## Crystals that contain tin: shear modulus, longitudinal speed of sound and Poisson's ratio

Below are optB86b-vdW results for 6 crystals that contain tin. The calculations were run in VASP and give the shear modulus, longitudinal speed of sound and Poisson's ratio of each crystal.

```
crystal,structure,shear modulus (GPa),longitudinal speed of sound (km/s),Poisson's ratio
Ba2TiSnO6,Fm-3m,102.3,6.694,0.237
BaSnO3,cubic perovskite,95.7,6.212,0.231
ThSn3,Cu3Au type,32.7,3.562,0.307
SnSb,rock salt,26.4,3.620,0.292
PtSn2,fluorite,24.1,3.544,0.388
SnBi,rock salt,22.7,3.049,0.303
```

The shear modulus of Ba2TiSnO6 is the highest in this set, at 102.3 GPa. At the other end, SnBi has a shear modulus of 22.7 GPa. Sorting by shear modulus roughly sorts the crystals by longitudinal speed of sound as well. Where the shear modulus is higher, the longitudinal speed of sound is usually higher. Compare ThSn3 with SnSb. The shear modulus is 32.7 GPa for ThSn3 and 26.4 GPa for SnSb. The longitudinal speed of sound, however, is 3.562 km/s for ThSn3 and 3.620 km/s for SnSb, so that of ThSn3 is lower.